**How films that contain oxygen compare in electron affinity, minimum direct gap and ionisation energy**

The table below lists the electron affinity, minimum direct gap and ionisation energy of 9 films that contain oxygen, all calculated with SCAN in VASP 6.6.1. The structures come from an earlier relaxation with PBEsol.

```
crystal,crystal structure,film,electron affinity (eV),minimum direct gap (eV),ionisation energy (eV)
Pt3S2O(101),–,"9 Å, O at the surface",4.923,0.62,5.4
ZrHfO4(010),Pc,5.0 Å,3.707,3.96,7.6
BeO(11-20),wurtzite,10.8 Å,0.921,6.82,7.7
YNbO4(001),P2/c,5.3 Å,2.998,4.58,7.6
Al2O3(0001),–,"9 Å, Al at the surface",1.405,5.62,7.0
GaPO4(100),I-4,7.4 Å,5.301,3.68,9.0
HfTiO4(110),I4_1md,7.1 Å,5.088,2.98,8.0
NbNO(100),I4_1md,3.9 Å,4.891,2.30,7.1
Mg4ZnO5(100),C2/m,8.6 Å,4.102,0.37,4.5
```

Where the electron affinity is larger, the minimum direct gap tends to be smaller. With an electron affinity of 5.301 eV, GaPO4(100) outranks Mg4ZnO5(100) at 4.102 eV. Its minimum direct gap, however, comes out larger: 3.68 eV for GaPO4(100) against 0.37 eV for Mg4ZnO5(100). Between Mg4ZnO5(100), at 0.37 eV, and BeO(11-20), at 6.82 eV, lie the minimum direct gaps of all the other crystals.